# Surface energy and mean nearest-neighbour distance for films that contain cobalt

For 19 films that contain cobalt, the surface energy and mean nearest-neighbour distance were calculated in SevenNet at the SevenNet-l3i5 level and are listed in the table.

```
crystal           crystal structure    film  surface energy (J/m²)  mean nearest-neighbour distance (Å)
CoSe(11-20)               NiAs type   7.1 Å                   0.07                                 2.34
ZnCoTe2(10-10)                P-3m1  10.9 Å                   0.26                                 2.60
CoNiRuGe6(110)                 Imm2   6.6 Å                   0.78                                 2.42
CoAgAs2(11-20)                P-3m1   7.6 Å                   0.88                                 2.41
GaCo2As(001)                   P2_1  14.2 Å                   0.92                                 2.34
CoSb2O6(100)               P4_2/mnm   9.3 Å                   1.03                                 1.99
CoIrSi2(001)                   P2_1   9.2 Å                   1.16                                 2.35
TiCo2Sn(110)                Heusler   8.5 Å                   1.30                                 2.53
CoCu2(001)                   I4/mmm  16.8 Å                   1.30                                 2.47
CoNi2Si6(100)                I4/mmm   3.8 Å                   1.37                                 2.26
Al2CoNi(110)                 P4/mmm   6.1 Å                   1.61                                 2.44
Al6CoNi3Ru2(010)               Cmmm   6.2 Å                   1.66                                 2.48
Al2CoRh(110)                 P4/mmm   6.2 Å                   1.77                                 2.47
Al2Co3Cu3(10-10)               R-3m   3.5 Å                   1.86                                 2.33
MnCo2WP2(100)                Pmn2_1   5.3 Å                   1.96                                 2.25
Al2CoRu(110)                Heusler   8.2 Å                   2.07                                 2.48
CoB(010)                       Cmcm   3.6 Å                   2.23                                 1.95
Ta3Co2Mo(110)                  Fmm2   6.4 Å                   2.33                                 2.50
Co4Ni2Rh(11-20)                 R3m   6.4 Å                   2.55                                 2.37
```

We see no clear link between the surface energy and the mean nearest-neighbour distance among these crystals. Co4Ni2Rh(11-20) has the highest surface energy, at 2.55 J/m². CoSe(11-20) has the lowest, at 0.07 J/m².